Worked example: lattice parameter a, band gap and density of states near the Fermi level of crystals of space group I4/mmm

We start from 8 crystals of space group I4/mmm. For each of them the table gives the lattice parameter a, band gap and density of states near the Fermi level, calculated at the rSCAN level with GPAW 26.7.0.

| crystal | a (Å) | band gap (eV) | DOS within 0.2 eV of the Fermi level (states/eV per atom) |
|---|---|---|---|
| Co3Ni | 3.52 | 0.000 | 0.75 |
| NiCu3 | 3.57 | 0.000 | 0.43 |
| ZrAl3 | 4.00 | 0.000 | 0.25 |
| ZrGa3 | 3.94 | 0.000 | 0.22 |
| Hf2TaC3 | 3.24 | 0.000 | 0.20 |
| Hf2TiC3 | 3.22 | 0.000 | 0.12 |
| MoSi2 | 3.21 | 0.000 | 0.07 |
| WSi2 | 3.22 | 0.000 | 0.07 |

Compare the lattice parameter a with the density of states near the Fermi level: where one is larger, the other is usually higher too. The tendency does not hold for ZrAl3 and Co3Ni. The lattice parameter a of ZrAl3 is larger, 4.00 Å against 3.52 Å, but its density of states near the Fermi level, 0.25 states/eV per atom, is lower than that of Co3Ni, 0.75 states/eV per atom. Of the crystals in the table, ZrAl3 has the largest lattice parameter a, 4.00 Å, and MoSi2 has the smallest, 3.21 Å.